For each of 8 crystals of three elements, the volume per atom and Debye temperature were calculated with PBEsol in Quantum ESPRESSO 7.5 and entered in the table below.

| crystal | volume per atom (Å³) | elastic Debye temperature (K) |
|---|---|---|
| B12AsP (R3m) | 8.9 | 1195 |
| NaLi3H4 (Pm-3m) | 9.6 | 872 |
| Cr3GaO (Pm-3m) | 10.8 | 611 |
| NaHO (P2_1/m) | 10.5 | 379 |
| ScBSe3 (R-3c) | 21.7 | 301 |
| La3PbC (Pm-3m) | 27.7 | 255 |
| NaSbSe2 (R-3m) | 25.4 | 243 |
| SrPbSe2 (P4/mmm) | 29.1 | 219 |

Sorting the table by volume per atom shows the Debye temperature decreasing for the most part. A departure from this is found for Cr3GaO and NaHO. Although the volume per atom of Cr3GaO is larger (10.8 Å³ versus 10.5 Å³), its Debye temperature is higher (611 K versus 379 K). A mean Debye temperature of 254 K is found for the 3 crystals that contain selenium, and of 662 K for the rest.